Formation energy and elastic constant C44 across a set of crystals of space group P4/mmm

The table below lists the formation energy and elastic constant C44 of 8 crystals of space group P4/mmm. All values were calculated with PBEsol in VASP.

| crystal | formation energy (eV/atom) | C44 (GPa) |
|---|---|---|
| TiIn | -0.220 | 90.3 |
| ZrAl6W | -0.308 | 104.1 |
| TaAl5CuW | -0.152 | 107.0 |
| Ga3InN4 | -0.041 | 157.4 |
| Cs3I2Br | -1.762 | 6.8 |
| InNiAu2 | -0.096 | 44.9 |
| SrMgSe2 | -1.516 | 24.0 |
| Ga2NiPt | -0.448 | 53.5 |

The elastic constant C44 and the formation energy seem to follow each other: in most cases, a crystal with a higher elastic constant C44 also has a higher formation energy. ZrAl6W and InNiAu2 go against this tendency. ZrAl6W has the higher elastic constant C44 of the two (104.1 GPa against 44.9 GPa), but its formation energy (-0.308 eV/atom) is lower than that of InNiAu2 (-0.096 eV/atom). Ga3InN4 has the highest elastic constant C44 in the table (157.4 GPa), while the lowest elastic constant C44 belongs to Cs3I2Br (6.8 GPa).